# Results for crystals that contain titanium, minimum direct gap and density

Calculated here with MS-B86bl in VASP: minimum direct gap and density of 6 crystals that contain titanium, one row per crystal. The mean atomic mass is not a calculated result but follows directly from the formula.

| crystal | structure | minimum direct gap (eV) | density (g/cm³) | mean atomic mass (u) |
|---|---|---|---|---|
| Ba2TiSnO6 | Fm-3m | 3.041 | 6.503 | 53.7 |
| TiZnO3 | R-3 | 3.325 | 5.037 | 32.2 |
| BaTiO3 | R3m | 2.894 | 5.858 | 46.6 |
| Ba2ZrTiO6 | Fm-3m | 2.652 | 6.047 | 51.0 |
| TiSi3O8 | Pmmm | 1.428 | 4.144 | 21.7 |
| Ba2HfTiO6 | Fm-3m | 2.712 | 7.187 | 59.7 |

No clear relation between minimum direct gap and mean atomic mass shows up in this table. Range of minimum direct gap: from 1.428 eV for TiSi3O8 up to 3.325 eV for TiZnO3.